**Table of minimum optical phonon frequency, formation energy and maximum zone-centre phonon frequency without LO shift for crystals of space group Cm that contain carbon**

Listed below are 9 crystals of space group Cm that contain carbon together with their minimum optical phonon frequency, formation energy and maximum zone-centre phonon frequency without LO shift. All values were calculated with PET-MAD-S 1.6 using UPET.

```json
[
  {"crystal": "GePb3C6", "min. optical phonon at Γ (cm⁻¹)": 16, "formation energy (eV/atom)": 0.98, "max. phonon at Γ, no LO shift (cm⁻¹)": 1272},
  {"crystal": "GeSn3C6", "min. optical phonon at Γ (cm⁻¹)": -51, "formation energy (eV/atom)": 0.88, "max. phonon at Γ, no LO shift (cm⁻¹)": 1261},
  {"crystal": "SiSnC", "min. optical phonon at Γ (cm⁻¹)": 75, "formation energy (eV/atom)": 0.43, "max. phonon at Γ, no LO shift (cm⁻¹)": 903},
  {"crystal": "Si8GeC3", "min. optical phonon at Γ (cm⁻¹)": 69, "formation energy (eV/atom)": 0.39, "max. phonon at Γ, no LO shift (cm⁻¹)": 787},
  {"crystal": "Si4GeC", "min. optical phonon at Γ (cm⁻¹)": 138, "formation energy (eV/atom)": 0.19, "max. phonon at Γ, no LO shift (cm⁻¹)": 724},
  {"crystal": "TaNbC2", "min. optical phonon at Γ (cm⁻¹)": 64, "formation energy (eV/atom)": -0.72, "max. phonon at Γ, no LO shift (cm⁻¹)": 612},
  {"crystal": "Ti3Ta2CN4", "min. optical phonon at Γ (cm⁻¹)": 130, "formation energy (eV/atom)": -1.34, "max. phonon at Γ, no LO shift (cm⁻¹)": 653},
  {"crystal": "Hf3NbC2N2", "min. optical phonon at Γ (cm⁻¹)": 118, "formation energy (eV/atom)": -1.45, "max. phonon at Γ, no LO shift (cm⁻¹)": 645},
  {"crystal": "HfTiCN", "min. optical phonon at Γ (cm⁻¹)": 138, "formation energy (eV/atom)": -1.56, "max. phonon at Γ, no LO shift (cm⁻¹)": 689}
]
```

When the crystals are compared by formation energy, those with the higher values are mostly found to have a higher maximum zone-centre phonon frequency without LO shift too. This does not hold for every pair. TaNbC2 has a higher formation energy than HfTiCN (-0.72 eV/atom against -1.56 eV/atom), but a lower maximum zone-centre phonon frequency without LO shift (612 cm⁻¹ against 689 cm⁻¹). The 3 crystals that contain nitrogen have a mean formation energy of -1.45 eV/atom, the others one of 0.36 eV/atom. Negative values in the phonon table stand for imaginary frequencies, which means that the structure is not stable in this form. Whether every one of these crystals can actually be made is not shown by such calculations, and some are known only on paper.